### Calculated formation energy and volume per atom of crystals that contain indium

For 13 crystals that contain indium, this entry gives formation energy and volume per atom as obtained from PBEsol calculations in SIESTA. Only the formula is needed for the mean atomic mass, which is therefore not a result of the calculations.

<table>
<tr><th>crystal</th><th>structure</th><th>formation energy (eV/atom)</th><th>volume per atom (Å³)</th><th>mean atomic mass (u)</th></tr>
<tr><td>ScInN2</td><td>P4/nmm</td><td>-1.14</td><td>12.0</td><td>47</td></tr>
<tr><td>Y2ScInN4</td><td>C2/m</td><td>-1.60</td><td>13.2</td><td>49</td></tr>
<tr><td>InF3</td><td>R-3c</td><td>-2.53</td><td>14.3</td><td>43</td></tr>
<tr><td>GaIn5N6</td><td>P3m1</td><td>-0.22</td><td>15.1</td><td>61</td></tr>
<tr><td>Al3In3P2N4</td><td>P3m1</td><td>-0.46</td><td>16.3</td><td>45</td></tr>
<tr><td>Li4InAuSn2</td><td>R-3m</td><td>-0.40</td><td>17.5</td><td>72</td></tr>
<tr><td>InAuPdSn</td><td>P3m1</td><td>-0.31</td><td>21.1</td><td>134</td></tr>
<tr><td>In3Au2Sn</td><td>R-3m</td><td>-0.18</td><td>23.7</td><td>143</td></tr>
<tr><td>V3In3As8</td><td>Pm</td><td>0.06</td><td>23.9</td><td>78</td></tr>
<tr><td>In9Pb</td><td>C2</td><td>0.00</td><td>26.7</td><td>124</td></tr>
<tr><td>In5As2P3</td><td>R3m</td><td>-0.20</td><td>26.9</td><td>82</td></tr>
<tr><td>Ga4InSb5</td><td>Cm</td><td>-0.11</td><td>30.1</td><td>100</td></tr>
<tr><td>In2GeTe4</td><td>I-4m2</td><td>-0.11</td><td>30.2</td><td>116</td></tr>
</table>

A higher formation energy goes, on the whole, with a larger volume per atom. V3In3As8 runs against this tendency: its formation energy of 0.06 eV/atom is higher than that of Ga4InSb5 (-0.11 eV/atom), yet its volume per atom, 23.9 Å³, is smaller than the 30.1 Å³ of Ga4InSb5. In2GeTe4 shows the largest volume per atom in the table (30.2 Å³), while ScInN2 shows the smallest (12.0 Å³).